MACE 0.3.16 was used with MACE-MPA-0+D3(BJ) for all entries. The table holds distance to the site's neighbours and change in volume per atom. It covers 7 point defects in crystals that contain tin.

```
crystal	crystal structure	defect	mean distance to neighbours (Å)	change in volume (%)
SnSeS	P3m1	Cl-doped, cell of 27 atoms	2.783	0.6
TiSn2Se6	P-3m1	As-doped, cell of 36 atoms	2.691	-1.7
PtSn2S6	C2/m	Br-doped, cell of 27 atoms	2.768	2.2
SnS2	R-3m	Rh-doped, cell of 36 atoms	2.402	-2.0
Sn4Se3S5	P3m1	8.33% Ta	2.481	0.0
CdSnAs2	I-42d	25% In	2.662	0.5
BaSnO3	cubic perovskite	Sb-doped, cell of 40 atoms	2.021	-0.1
```

Among these crystals, Br-doped PtSn2S6 has the largest change in volume per atom. Rh-doped SnS2 has the smallest one. Compare the distance to the site's neighbours with the change in volume per atom. Crystals with a larger distance to the site's neighbours mostly have a larger change in volume per atom too. This is a tendency, not a rule. As-doped TiSn2Se6 and Sn4Se3S5 with 8.33% Ta break this trend. As-doped TiSn2Se6 has the larger distance to the site's neighbours of the two, 2.691 Å against 2.481 Å. Yet its change in volume per atom is smaller: −1.7 % against 0.0 %. A similar distance to the site's neighbours does not mean a similar change in volume per atom. As-doped TiSn2Se6 has 2.691 Å and CdSnAs2 with 25% In has 2.662 Å. Yet their change in volume per atom values are −1.7 % and 0.5 %.